### Crystals of three elements compared by minimum direct gaps

For 16 crystals of three elements, the table gives minimum direct gaps as calculated with RPBE in GPAW. The crystal structures were relaxed beforehand with another method, PBEsol. Only the formula is needed for the mean atomic mass, so this column is not a calculated result.

```
crystal                    minimum direct gap (eV)  mean atomic mass (u)
HfWO5 (Pmm2)                                   0.2                 63.19
Si3GeO8 (P2/m)                                 4.0                 23.74
LaAlO3 (cubic perovskite)                      3.7                 42.78
SnSiO4 (C2)                                    3.2                 35.13
WSnO5 (Pmm2)                                   0.7                 54.65
CdZnS2 (Pm)                                    1.6                 60.48
CdZnS2 (Cm)                                    1.7                 60.48
Ag2BrCl (Amm2)                                 1.7                 82.77
Si2GeO6 (C222)                                 4.9                 24.98
PbTiO3 (cubic perovskite)                      1.6                 60.61
Hf3TiO8 (Cmmm)                                 2.5                 59.28
Sn2SeS (Pmn2_1)                                0.8                 87.11
ZnHgS2 (P3m1)                                  0.7                 82.52
In3AsP2 (P3m1)                                 0.4                 80.22
Hf3TiO8 (P-4m2)                                2.4                 59.28
ScTaO4 (P-4m2)                                 3.0                 48.32
```

As a rule, a larger minimum direct gap goes with a lower mean atomic mass in this table. Against the trend, the mean atomic mass of Ag2BrCl (82.77 u) is higher than that of WSnO5 (54.65 u), even though the minimum direct gap of Ag2BrCl is larger, 1.7 eV against 0.7 eV. For the 3 crystals that contain silicon, the mean minimum direct gap comes to 4.0 eV. The other crystals give a mean of 1.6 eV. At the top of the range, Si2GeO6 reaches a minimum direct gap of 4.9 eV. At the bottom stands HfWO5 with 0.2 eV.